For 10 crystals of two elements, the Poisson's ratio and Young's modulus were calculated with WC, using SIESTA 5.4.2. The results are collected in the table that follows.

| crystal | Poisson's ratio | Young's modulus (GPa) |
|---|---|---|
| WMo (CsCl type) | 0.2974 | 375 |
| Si3As4 (P-43m) | 0.2392 | 104 |
| SiGe3 (P-4m2) | 0.2247 | 121 |
| Si7C (P-43m) | 0.2317 | 173 |
| SiGe (zinc blende) | 0.2149 | 140 |
| MgTe (wurtzite) | 0.3678 | 30 |
| ZrC (rock salt) | 0.2067 | 413 |
| HfRu (CsCl type) | 0.2919 | 273 |
| BaS2 (C2/c) | 0.3501 | 37 |
| LuMg2 (P6_3/mmc) | 0.3548 | 34 |

As a rule, though not without exceptions, the Young's modulus falls as the Poisson's ratio rises. The trend fails for WMo against SiGe3: WMo leads in Poisson's ratio (0.2974 against 0.2247), but its Young's modulus is higher (375 GPa against 121 GPa). The highest Poisson's ratio in the table belongs to MgTe (0.3678), the lowest to ZrC (0.2067).